Crystals of space group P4/mmm: Drude plasma energy and basal-plane phonon-limited resistivity at 300 K from calculations

Let's start with the table. It holds the Drude plasma energy and basal-plane phonon-limited resistivity at 300 K of 20 crystals of space group P4/mmm, all computed with PBEsol in the unnamed plane-wave code.

\begin{tabular}{lrr}
\hline
crystal & Drude plasma energy (eV) & basal-plane phonon-limited resistivity at 300 K (μΩ cm) \\
\hline
PtRh & 9.2 & 6 \\
NbMo2 & 7.7 & 4 \\
AlGaRu2 & 7.3 & 8 \\
NbW3 & 7.3 & 4 \\
Rh2WMo & 7.2 & 7 \\
AlNi & 7.2 & 6 \\
NiAgIr2 & 6.8 & 13 \\
AuPdSn4 & 6.7 & 16 \\
ScZrN2 & 6.7 & 10 \\
ZrTaC2 & 6.4 & 18 \\
AlIr2W & 5.8 & 7 \\
TaNbSi4 & 5.4 & 10 \\
Al3NiRu2 & 5.4 & 10 \\
TaCo2Ru & 5.3 & 18 \\
TaAlCo2 & 5.2 & 21 \\
Sc2ZnGa & 3.7 & 22 \\
TaCuIr2 & 3.6 & 11 \\
VWSi2Ge2 & 3.3 & 15 \\
HfRu2Ge & 3.3 & 20 \\
Ti3AlRu2 & 2.8 & 51 \\
\hline
\end{tabular}

- Averaged over the 5 crystals that contain ruthenium, the basal-plane phonon-limited resistivity at 300 K is 21 μΩ cm. Over the remaining crystals it is 11 μΩ cm.
- As a rough pattern, crystals with a higher Drude plasma energy tend to have a lower basal-plane phonon-limited resistivity at 300 K, though not every pair follows it.
- ZrTaC2 and TaCuIr2 go against the trend. ZrTaC2 has the higher Drude plasma energy of the two (6.4 eV versus 3.6 eV), but its basal-plane phonon-limited resistivity at 300 K of 18 μΩ cm is higher than the 11 μΩ cm we get for TaCuIr2.
- Comparing NiAgIr2 with AlIr2W likewise goes against the trend. With 6.8 eV, NiAgIr2 has a higher Drude plasma energy than AlIr2W at 5.8 eV, but NiAgIr2 ends up with a basal-plane phonon-limited resistivity at 300 K of 13 μΩ cm, which is higher than the 7 μΩ cm we get for AlIr2W.